The values of net spin moments per atom below were calculated, not measured. They cover 18 crystals of three elements and were obtained with LDA in Quantum ESPRESSO. Before these calculations, the structures had been relaxed with r2SCAN. The mean atomic mass comes directly from the formula, not from the calculations.

```
crystal,structure,net moment per atom (μB),mean atomic mass (u)
CsMnBi,P4/nmm,0.000,132.28
V4GaTe8,F-43m,0.458,99.56
LaCrSe3,R-3c,0.000,85.56
Fe6NiPt,P-6m2,2.110,73.61
Hf2Ru3N5,I4/mmm,0.106,73.02
LaCrS3,R-3c,0.000,57.42
HfVO4,I4_1md,0.167,48.90
SrRuO3,I4/mcm,0.230,47.34
MnFeP,P-62m,1.377,47.25
HfVF6,Fm-3m,0.375,42.93
K2IrF6,P-3m1,0.111,42.71
RbNiF3,cubic perovskite,0.000,40.23
RbFeF3,cubic perovskite,0.000,39.66
V3MoO6,R3,0.304,34.48
CrAsO4,Cmcm,0.499,31.82
Ti2CoO4,spinel,0.240,31.24
Ti3VO8,Cm,0.083,26.88
AlFeO3,R3c,0.983,26.16
```

Knowing the net spin moment per atom of a crystal here says little about its mean atomic mass. For the 4 crystals that contain iron, the mean net spin moment per atom is 1.117 μB. For the rest it is 0.184 μB.